# Table of density and volume per atom for crystals that contain selenium

For 18 crystals that contain selenium, we calculated the density and volume per atom with LDA, using SIESTA. The results are collected in the table below. The mean atomic mass needs no calculation beyond the formula of each crystal.

| crystal | structure | density (g/cm³) | mean atomic mass (u) | volume per atom (Å³) |
|---|---|---|---|---|
| GaInTeSe | Cm | 5.593 | 97.8 | 29.03 |
| Bi8PSe3 | P3m1 | 9.249 | 161.6 | 29.02 |
| Zr4Te7Se | P3m1 | 6.542 | 111.4 | 28.28 |
| AlInSe2 | Cm | 4.735 | 74.9 | 26.28 |
| MgCdSe2 | I-42d | 4.660 | 73.7 | 26.25 |
| GaInHgSe4 | Aem2 | 6.448 | 100.1 | 25.79 |
| LiInSe2 | Pna2_1 | 4.622 | 69.9 | 25.12 |
| Cd6SeS5 | P3m1 | 5.146 | 76.1 | 24.57 |
| TiSn3Se6S2 | P3m1 | 5.613 | 78.5 | 23.22 |
| CaCuSe2 | P4/mmm | 5.027 | 65.4 | 21.60 |
| ZrNb2WSe8 | Imm2 | 7.016 | 91.1 | 21.55 |
| TiPtSe4 | P2/m | 7.555 | 93.1 | 20.47 |
| Mg4GeSnSe4O4 | Cm | 3.958 | 47.7 | 20.03 |
| W4TeSe4S3 | Cm | 9.038 | 106.3 | 19.52 |
| Re4Te2Se3S3 | Pm | 9.527 | 111.1 | 19.36 |
| Mg8Se5S3 | I4/mmm | 3.747 | 42.8 | 18.99 |
| WMoSe2S2 | P3m1 | 7.620 | 83.6 | 18.23 |
| W2SeS3 | P3m1 | 8.502 | 90.5 | 17.67 |

The mean atomic mass and the volume per atom do not appear to be related in any systematic way here. Zr4Te7Se and Re4Te2Se3S3 have almost the same mean atomic mass (111.4 u and 111.1 u) but a clearly different volume per atom: 28.28 Å³ against 19.36 Å³.

The volume per atom ranges from 17.67 Å³ for W2SeS3 to 29.03 Å³ for GaInTeSe. The 4 crystals that contain tungsten have a mean volume per atom of 19.24 Å³, compared with 24.14 Å³ for the rest.

The densities here are likely slightly too high, since LDA usually gives volumes a little smaller than measured.